Calculated change in volume per atom, distance to the site's neighbours and maximum gap near the Fermi level for point defects in crystals that contain tantalum

Here are 7 point defects in crystals that contain tantalum. For each I give the change in volume per atom, distance to the site's neighbours and maximum gap near the Fermi level as I calculated them at the LDA level with the unnamed plane-wave code.

| crystal | crystal structure | defect | change in volume (%) | mean distance to neighbours (Å) | max. gap near the Fermi level (eV) |
|---|---|---|---|---|---|
| ScTaO4 | Pc | 12.5% F | 1.84 | 2.141 | 2.91 |
| YTaO4 | C2/c | Mg-doped, cell of 24 atoms | −1.97 | 2.300 | 3.99 |
| Ta3NbO10 | Pm | 5% F | 0.73 | 2.049 | 1.87 |
| Sr2TaAlO6 | Fm-3m | 8.33% S | 8.34 | 2.337 | 2.55 |
| Cs2RbTaO8 | I-42m | N-doped, cell of 24 atoms | 0.80 | 1.355 | 1.81 |
| TaAu3Te2S2 | Cmm2 | Mo-doped, −0.8% biaxial strain in the (010) plane, cell of 32 atoms | −0.15 | 2.281 | 0.60 |
| TaNb2VO10 | Amm2 | 25% Ti | 0.77 | 1.874 | 1.44 |

Maximum gap near the Fermi level and change in volume per atom don't seem to be connected here in any obvious way.